**Computed values of density and band gap for crystals that contain selenium**

The table lists the density and band gap of 15 crystals that contain selenium, all calculated with r2SCAN+SOC in the unnamed code.

| crystal | structure | density (g/cm³) | band gap (eV) |
|---|---|---|---|
| PtPbTeSe | P4/mmm | 10.237 | 0.00 |
| PtSe2 | Pnnm | 9.289 | 0.00 |
| HgPb2Te2Se | P-3m1 | 8.568 | 0.00 |
| HgSe | zinc blende | 7.939 | 0.00 |
| PdSe2 | Pa-3 | 7.237 | 0.00 |
| ZrSe | NiAs type | 7.073 | 0.00 |
| PdSe2 | Pnnm | 7.035 | 0.00 |
| NiSe2 | Pnnm | 6.708 | 0.00 |
| Nb3Se4 | P6_3/m | 6.400 | 0.00 |
| InCuSe2 | I-42d | 5.684 | 0.00 |
| AlInSe2 | P4/mmm | 5.425 | 0.00 |
| ZnAg2SiSe2S2 | C2 | 4.945 | 1.23 |
| AlSe | rock salt | 4.356 | 0.00 |
| Mg2TeSe | R3m | 3.545 | 2.12 |
| Mg3SeS2 | Imm2 | 2.509 | 3.57 |

The density ranged from 2.509 g/cm³ for Mg3SeS2 to 10.237 g/cm³ for PtPbTeSe. In most cases, a higher density went with a smaller band gap. ZnAg2SiSe2S2 and AlSe went against this. With a density of 4.945 g/cm³, ZnAg2SiSe2S2 exceeded AlSe, at 4.356 g/cm³, yet the band gap of ZnAg2SiSe2S2 was 1.23 eV and thus larger than the 0.00 eV of AlSe. The series NiSe2 6.708 g/cm³, PdSe2 (Pnnm) 7.035 g/cm³, PtSe2 9.289 g/cm³ differed in one element only, taken from successive rows of one group. Each step down gave a higher density.

Whether every crystal listed can actually be made was not shown by these calculations. Some exist only on paper.